The table below lists the density, longitudinal speed of sound, Young's modulus and minimum optical phonon frequency of 15 crystals that contain tantalum, all calculated with EAM in LAMMPS 22 Jul 2025.

| crystal | structure | density (g/cm³) | longitudinal speed of sound (km/s) | Young's modulus (GPa) | min. optical phonon at Γ (cm⁻¹) |
|---|---|---|---|---|---|
| TaMo7 | C2/m | 11.162 | 6.09 | 305.31 | 128 |
| TiTaMo2 | Heusler | 10.585 | 5.49 | 227.06 | 151 |
| TaFe2 | cubic Laves | 12.430 | 5.29 | 245.63 | 129 |
| Ta2Mo3 | R-3m | 13.075 | 5.26 | 257.73 | 129 |
| TaW7 | P2/m | 18.968 | 5.07 | 372.90 | 86 |
| TaW7 | Cmmm | 18.960 | 5.05 | 367.94 | 45 |
| TaW4 | C2/m | 18.778 | 4.98 | 351.36 | 101 |
| Ta2W3Mo | Cmm2 | 16.977 | 4.91 | 295.39 | 55 |
| Ta2W2Mo | Fmm2 | 16.534 | 4.86 | 277.98 | 61 |
| Ti2TaCo3 | Cm | 8.886 | 4.80 | 120.30 | 85 |
| Ta2Co9W | R3m | 12.183 | 4.76 | 133.63 | 66 |
| Ta5W3 | Cmm2 | 17.692 | 4.47 | 243.84 | 33 |
| TaCoCu | Cmcm | 12.768 | 4.45 | 159.80 | 56 |
| Ta5Mo | Cmmm | 15.776 | 4.37 | 197.52 | 70 |
| ZrTa | R-3m | 10.967 | 3.62 | 69.60 | 62 |

On the whole, the longitudinal speed of sound is higher in crystals whose minimum optical phonon frequency is higher, although not in every case. One exception is Ta5Mo: its minimum optical phonon frequency of 70 cm⁻¹ is higher than that of TaW7 (Cmmm) (45 cm⁻¹), but its longitudinal speed of sound, 4.37 km/s, is lower than the 5.05 km/s of TaW7 (Cmmm). The same kind of deviation appears for Ta2Co9W relative to Ta2W3Mo. Here Ta2Co9W has the higher minimum optical phonon frequency, 66 cm⁻¹ against 55 cm⁻¹, and yet a longitudinal speed of sound of 4.76 km/s, which is lower than the value of 4.91 km/s for Ta2W3Mo. Ta2W2Mo and ZrTa have almost equal minimum optical phonon frequency, 61 cm⁻¹ and 62 cm⁻¹, yet their longitudinal speed of sound is quite different: 4.86 km/s for the first and 3.62 km/s for the second. In this set, no crystal exceeds TiTaMo2 in minimum optical phonon frequency (151 cm⁻¹), and none falls below Ta5W3 (33 cm⁻¹).